**Table of formation energy, volume per atom and density for crystals of space group P2_1/c**

This table contains 10 crystals of space group P2_1/c. Their formation energy, volume per atom and density were computed with PBEsol in CP2K 2026.2. The mean atomic mass follows from the composition and is therefore not a calculated result.

| crystal | mean atomic mass (u) | formation energy (eV/atom) | volume per atom (Å³) | density (g/cm³) |
|---|---|---|---|---|
| HfGeO4 | 53 | −2.599 | 11.0 | 7.9 |
| HfO2 | 70 | −3.738 | 11.2 | 10.4 |
| ZrO2 | 41 | −3.543 | 11.7 | 5.8 |
| YTaO4 | 56 | −3.321 | 12.9 | 7.2 |
| WO3 | 58 | −2.292 | 13.4 | 7.2 |
| CoAgAs4 | 78 | −0.025 | 17.6 | 7.3 |
| WSe3 | 105 | −0.031 | 22.8 | 7.7 |
| Ca2ZrHfTe6 | 112 | −1.176 | 30.3 | 6.1 |
| CaMgTe4 | 96 | −0.783 | 32.5 | 4.9 |
| BaMgTe4 | 112 | −0.752 | 36.1 | 5.2 |

The largest volume per atom in the table is found for BaMgTe4 (36.1 Å³), the smallest for HfGeO4 (11.0 Å³). As a rule, crystals whose volume per atom is larger also have a higher mean atomic mass. An exception is formed by YTaO4 and HfO2: YTaO4 has the larger volume per atom (12.9 Å³ against 11.2 Å³), yet its mean atomic mass is lower (56 u against 70 u). A mean volume per atom of 33.0 Å³ is found for the 3 crystals that contain tellurium. The others average 14.4 Å³.